Below are the change in volume per atom and distance to the site's neighbours of 11 point defects in crystals that contain germanium. All values were calculated with MACE-MPA-0 in MACE.

```
crystal,crystal structure,defect,change in volume (%),mean distance to neighbours (Å)
Si2Ge3Sn,Cm,25% Al,2.11,2.532
Hf4Co7Ge6,Im-3m,7.14% Ni,0.39,2.517
K3LiGe4,Pnma,"Na-doped, cell of 32 atoms",-0.98,3.805
Ge3C,Cm,11.1% Al,-0.55,1.982
Ge2TeS,Pm,25% Sb,-1.73,2.882
Si13Ge,R3m,2.56% Sb,1.29,2.594
MoSiGe,Cmcm,12.5% W,-0.12,2.680
WSiGe,Amm2,25% Sn,3.28,2.793
V3Ge,Pm-3n,4.17% Mo,0.81,2.767
SiGeN2O,P2_1,25% As,4.15,2.338
Si2Ge2C,R3m,"Al-doped, cell of 30 atoms",-1.23,2.448
```

No clear connection between the change in volume per atom and the distance to the site's neighbours can be seen in this table. The change in volume per atom ranges from −1.73 % for Ge2TeS with 25% Sb to 4.15 % for SiGeN2O with 25% As.